Data set of electron affinity and minimum direct gap for films with (010) faces

Here you will find calculated values of the electron affinity and minimum direct gap for 7 films with (010) faces. The calculations were done with PBE+D3(BJ) in CP2K 2026.2.

| crystal | crystal structure | film | electron affinity (eV) | minimum direct gap (eV) |
|---|---|---|---|---|
| Al2GaAs2P(010) | Imm2 | 18.0 Å | 4.3 | 1.7 |
| BiSb3Te4Se2(010) | Cm | 4.2 Å | 3.5 | 1.2 |
| Ga2Se3(010) | Cc | 5.8 Å | 3.9 | 1.6 |
| AlAgSeS(010) | Cc | 8.3 Å | 4.0 | 2.0 |
| SiGeC(010) | Imm2 | 3.4 Å | 3.6 | 0.3 |
| Al2GaN3(010) | Imm2 | 18.7 Å | 3.2 | 2.6 |
| Ga2SiGeO7(010) | Cm | 8.1 Å | 5.6 | 2.1 |

Comparing the minimum direct gap with the electron affinity across the table, no clear pattern appears. If the table is split into the 4 crystals that contain gallium and the rest, the mean minimum direct gap is 2.0 eV for the first group and 1.2 eV for the second.